Using VASP with LAK, the band gap and effective hole mass were calculated for 9 crystals of space group Cm. The table below shows what came out. These calculations did not relax the structures themselves. The structures had already been relaxed with PBE. The column with the mean atomic mass is different from the others, because it depends only on the formula and not on any calculation.

```json
[
  {"crystal": "Ge2Sn2Te3Se", "mean atomic mass (u)": 106, "band gap (eV)": 0.4, "hole mass (mₑ)": 0.2},
  {"crystal": "AlGa5N6", "mean atomic mass (u)": 38, "band gap (eV)": 2.9, "hole mass (mₑ)": 0.5},
  {"crystal": "Si6GeSnC8", "mean atomic mass (u)": 28, "band gap (eV)": 1.6, "hole mass (mₑ)": 0.6},
  {"crystal": "AlGaInN3", "mean atomic mass (u)": 42, "band gap (eV)": 1.9, "hole mass (mₑ)": 0.6},
  {"crystal": "MgZn6CdO8", "mean atomic mass (u)": 41, "band gap (eV)": 1.4, "hole mass (mₑ)": 0.7},
  {"crystal": "MgZn2O3", "mean atomic mass (u)": 34, "band gap (eV)": 2.1, "hole mass (mₑ)": 0.9},
  {"crystal": "Sc3InO6", "mean atomic mass (u)": 35, "band gap (eV)": 4.2, "hole mass (mₑ)": 2.7},
  {"crystal": "Al2GaInO6", "mean atomic mass (u)": 33, "band gap (eV)": 3.4, "hole mass (mₑ)": 2.9},
  {"crystal": "Al3InO6", "mean atomic mass (u)": 29, "band gap (eV)": 3.4, "hole mass (mₑ)": 5.0}
]
```

Among these crystals, the effective hole mass is largest for Al3InO6, where it reaches 5.0 mₑ. It is smallest for Ge2Sn2Te3Se, at 0.2 mₑ. As a rule, crystals with a larger effective hole mass also have a larger band gap, though the rule does not hold in every case.

One exception is given by MgZn6CdO8 and AlGa5N6, with values of effective hole mass of 0.7 mₑ and 0.5 mₑ and values of band gap of 1.4 eV and 2.9 eV. Here the crystal with the larger effective hole mass, MgZn6CdO8, has the smaller band gap. If we pick out the 4 crystals that contain indium, their mean effective hole mass comes to 2.8 mₑ. The others have a mean effective hole mass of 0.6 mₑ.